Comparing crystals of the WC type by density, mean nearest-neighbour distance and lattice parameter c

Here we look at 13 crystals of the WC type. For each one, the table gives the density, mean nearest-neighbour distance and lattice parameter c as calculated with CHGNet 0.3.0 using the chgnet package.

```
crystal  density (g/cm³)  mean nearest-neighbour distance (Å)   c (Å)
CrN                  6.8                                 2.02  2.5959
TaN                 14.8                                 2.24  2.9217
WC                  15.3                                 2.21  2.8636
PtIr                21.3                                 2.76  4.4735
MoC                  8.6                                 2.20  2.8129
VN                   6.3                                 2.06  2.6341
NbAs                 7.8                                 2.64  3.4367
IrRu                17.1                                 2.69  4.3395
LiRh                 6.8                                 2.64  4.2554
NbN                  8.0                                 2.25  2.8935
TiCo                 6.4                                 2.57  3.9385
NiPd                10.2                                 2.62  4.1976
LiMg                 1.2                                 3.07  4.9420
```

One trend stands out: when the lattice parameter c is larger, the mean nearest-neighbour distance is in most cases larger too. Not every pair follows it. Compare NiPd and NbAs: the lattice parameter c of NiPd is 4.1976 Å, that of NbAs is 3.4367 Å, but for the mean nearest-neighbour distance we find 2.62 Å for NiPd and 2.64 Å for NbAs, so the mean nearest-neighbour distance of NiPd is smaller. A quick scan shows that the lattice parameter c ranges from 2.5959 Å for CrN up to 4.9420 Å for LiMg. The 4 crystals that contain nitrogen have a mean lattice parameter c of 2.7613 Å. For the others, the mean is 3.9177 Å.